**Calculated ionisation energy and minimum direct gap of sheets that contain selenium**

The table lists the ionisation energy and minimum direct gap of 11 sheets that contain selenium. All values were calculated with LDA in Quantum ESPRESSO. The geometries used here were relaxed with another method, rev-vdW-DF2.

```
crystal                           form  ionisation energy (eV)  minimum direct gap (eV)
WSe2           turned 180°, Se over Se                    5.37                      1.6
PdSeO3                    single layer                    5.47                      1.2
PtSnSe4                   single layer                    5.65                      1.1
GeSnSe2                       2 layers                    5.01                      1.1
Ti2Tl2AsPSe10             single layer                    5.91                      1.0
GeSe                          4 layers                    4.85                      0.9
Pb2TeSe                   single layer                    4.69                      0.9
PbSe                          4 layers                    4.72                      0.8
Sc2Ge2Se5                     2 layers                    6.01                      0.8
Sn2TeSe                   single layer                    4.32                      0.4
MgIn2Se4                      2 layers                    5.52                      0.3
```

In this table, the ionisation energy does not follow the minimum direct gap in any clear way. The largest value of the minimum direct gap is 1.6 eV, for WSe2. The smallest is 0.3 eV, for MgIn2Se4.